**Calculated work function and surface energy for films that contain mercury**

We look at 8 films that contain mercury. Their work function and surface energy were calculated with PBEsol. The code was the unnamed code.

| crystal | crystal structure | film | work function (eV) | surface energy (J/m²) |
|---|---|---|---|---|
| Ti4HgPbC2(11-20) | P-6m2 | 7.8 Å | 3.68 | 2.13 |
| KHg2(100) | Imma | 7.6 Å | 3.06 | 0.31 |
| Li4MgHg2Ge(11-20) | R3m | 9.1 Å | 3.66 | 0.71 |
| HgSnPb2(010) | Cm | 6.8 Å | 3.83 | 0.33 |
| Y4InAgHg2(11-20) | R-3m | 5.2 Å | 3.49 | 1.07 |
| Tl2HgSiTe4(001) | I-42m | 7.0 Å | 5.01 | 0.55 |
| ThHg2(11-20) | P6_3/mmc | 9.7 Å | 4.17 | 1.20 |
| MgHg2(001) | C2/m | 6.8 Å | 4.05 | 0.69 |

Is surface energy related to work function in this table? Not in any clear way. The work function of Ti4HgPbC2(11-20) is 3.68 eV. For Li4MgHg2Ge(11-20), it is 3.66 eV, nearly the same. But the surface energy values are 2.13 J/m² and 0.71 J/m². The highest surface energy in the table belongs to Ti4HgPbC2(11-20). The lowest belongs to KHg2(100).